# Calculated lattice parameter a and Young's modulus of crystals with the Heusler structure

Calculations with PET-OMAD-S in UPET 0.3.1 gave the lattice parameter a and Young's modulus of the 16 crystals with the Heusler structure in this table.

| crystal | a (Å) | Young's modulus (GPa) |
|---|---|---|
| HfInAg2 | 6.672 | 69.2 |
| MgInAg2 | 6.645 | 45.0 |
| ScAlAg2 | 6.508 | 79.6 |
| LiSc2Rh | 6.472 | 73.6 |
| LiPd2Bi | 6.450 | 39.8 |
| LiIn2Rh | 6.424 | 100.8 |
| Li2AgSn | 6.403 | 49.7 |
| TaNbMo2 | 6.390 | 149.0 |
| LiTa2Mo | 6.310 | 150.4 |
| TiAlPd2 | 6.178 | 108.7 |
| Ni2AgSn | 6.079 | 92.2 |
| TiAlRu2 | 6.018 | 249.7 |
| HfGaNi2 | 6.005 | 100.4 |
| Ga2RhRu | 5.970 | 244.4 |
| LiPd2Si | 5.866 | 96.2 |
| VGaFe2 | 5.645 | 302.5 |

Of these, VGaFe2 has the highest Young's modulus (302.5 GPa) and LiPd2Bi the lowest Young's modulus (39.8 GPa). Crystals with a higher Young's modulus mostly have a smaller lattice parameter a. Compare LiTa2Mo and LiPd2Si: LiTa2Mo has the higher Young's modulus (150.4 GPa, 96.2 GPa), but the larger lattice parameter a (6.310 Å, 5.866 Å). The tendency fails for HfInAg2 and LiPd2Bi too. With 69.2 GPa against 39.8 GPa, the Young's modulus of HfInAg2 is higher, yet its lattice parameter a, 6.672 Å, is larger than the 6.450 Å found for LiPd2Bi. Averaged over the 3 crystals that contain gallium, the Young's modulus is 215.8 GPa, against 100.3 GPa for the others.